### Computed density of states near the Fermi level and density of crystals that contain rhenium

The following table reports calculated values of the density of states near the Fermi level and density for 15 crystals that contain rhenium, obtained at the rev-vdW-DF2 level in CP2K.

| crystal | DOS within 0.2 eV of the Fermi level (states/eV per atom) | density (g/cm³) |
|---|---|---|
| ReMoTe2S2 (P-6m2) | 0.3 | 7.56 |
| ReAsF (P-6m2) | 0.7 | 10.38 |
| Re2Se3S (P3m1) | 0.8 | 9.20 |
| ReMoSe2S2 (R3m) | 0.6 | 7.28 |
| ReMoS4 (Pm) | 0.5 | 6.38 |
| Re2SeS3 (P3m1) | 0.8 | 8.35 |
| PtReS4 (P2/m) | 0.5 | 7.78 |
| ReWO6 (P4/mmm) | 0.2 | 7.18 |
| ReMoSe2S2 (Cm) | 0.4 | 7.30 |
| ReSeS (P6_3mc) | 0.8 | 8.78 |
| ReTeS (P-6m2) | 0.9 | 8.91 |
| PtReS4 (C2/m) | 0.5 | 7.68 |
| ReWTe2S2 (P3m1) | 0.5 | 8.90 |
| ReWTeS3 (P3m1) | 0.4 | 8.20 |
| ReMoTe2Se2 (P3m1) | 0.6 | 8.34 |

In most of these crystals a higher density of states near the Fermi level is matched by a higher density, although this holds as a tendency rather than a rule. One departure from the trend concerns ReMoSe2S2 (R3m) and ReWTeS3. Although the density of states near the Fermi level of ReMoSe2S2 (R3m) is higher, at 0.6 states/eV per atom compared with 0.4 states/eV per atom, its density is lower, 7.28 g/cm³ against 8.20 g/cm³. The highest density in the set belongs to ReAsF (10.38 g/cm³), and the lowest to ReMoS4 (6.38 g/cm³).